Crystals of space group I4_1/a: formation energy and mean nearest-neighbour distance

Listed below are 8 crystals of space group I4_1/a together with their formation energy and mean nearest-neighbour distance, each obtained from a MACE-MPA-0+D3(BJ) calculation in MACE 0.3.16.

\begin{tabular}{lrr}
\hline
crystal & formation energy (eV/atom) & mean nearest-neighbour distance (Å) \\
\hline
ZrHfO4 & -3.6609 & 2.0596 \\
ZrTiO4 & -3.3923 & 1.9054 \\
ZrSiO4 & -3.2936 & 1.7445 \\
ThGeO4 & -3.0166 & 1.8821 \\
HfGeO4 & -2.8660 & 1.8464 \\
HfSnO4 & -2.7836 & 2.0224 \\
ZrGeO4 & -2.7747 & 1.8505 \\
SiGeS4 & -0.5405 & 2.1613 \\
\hline
\end{tabular}

Of the crystals listed, SiGeS4 has the largest mean nearest-neighbour distance, at 2.1613 Å, and ZrSiO4 the smallest mean nearest-neighbour distance, at 1.7445 Å. The mean nearest-neighbour distance and the formation energy do not appear to be related in any consistent way here.